Crystals of three elements: band gaps

The table lists the band gaps of 9 crystals of three elements, calculated with PBE+U in VASP. Before these calculations, all structures had been relaxed with r2SCAN. The column of mean atomic mass is derived from the formula alone and involves no calculation.

| crystal | mean atomic mass (u) | band gap (eV) |
|---|---|---|
| LiTi3O4 (Cmmm) | 26.82 | 0.00 |
| InCu7O4 (C2/m) | 51.97 | 0.68 |
| CaZnO2 (I4_1/amd) | 34.36 | 2.73 |
| Zn5Te2Se3 (Imm2) | 81.90 | 1.09 |
| W3MoO12 (Amm2) | 52.47 | 0.49 |
| MgZrO3 (R3c) | 32.71 | 4.76 |
| MgCo2O4 (Pmmn) | 29.45 | 2.12 |
| BaMnO3 (P6_3/mmc) | 48.05 | 1.84 |
| Cu3AsSe3 (R3c) | 71.78 | 0.67 |

No clear connection between the band gap and the mean atomic mass appears in these data.